## Density of states near the Fermi level and lattice parameter a of crystals of space group Fm-3m that contain sulfur

The table below lists the density of states near the Fermi level and lattice parameter a of 7 crystals of space group Fm-3m that contain sulfur. All values were calculated with PBEsol in VASP.

\begin{tabular}{lrr}
\hline
crystal & DOS within 0.2 eV of the Fermi level (states/eV per atom) & a (Å) \\
\hline
NaSr2NbS6 & 0.79 & 9.7799 \\
YPb2PS6 & 0.36 & 9.5353 \\
ScPb2PS6 & 0.46 & 9.3564 \\
La2TiCuS6 & 0.29 & 9.2372 \\
BaLaNi2S6 & 0.68 & 9.0501 \\
La2MnNiS6 & 0.34 & 9.0315 \\
SrLaNi2S6 & 0.66 & 8.9978 \\
\hline
\end{tabular}

At the top end, the density of states near the Fermi level of NaSr2NbS6 was 0.79 states/eV per atom. At the bottom end was La2TiCuS6, with a density of states near the Fermi level of 0.29 states/eV per atom. The lattice parameter a and the density of states near the Fermi level did not appear to be related in any clear way. With a lattice parameter a of 9.0501 Å, BaLaNi2S6 was almost level with La2MnNiS6, which had 9.0315 Å. The density of states near the Fermi level of the two, however, was 0.68 states/eV per atom and 0.34 states/eV per atom, a clear difference.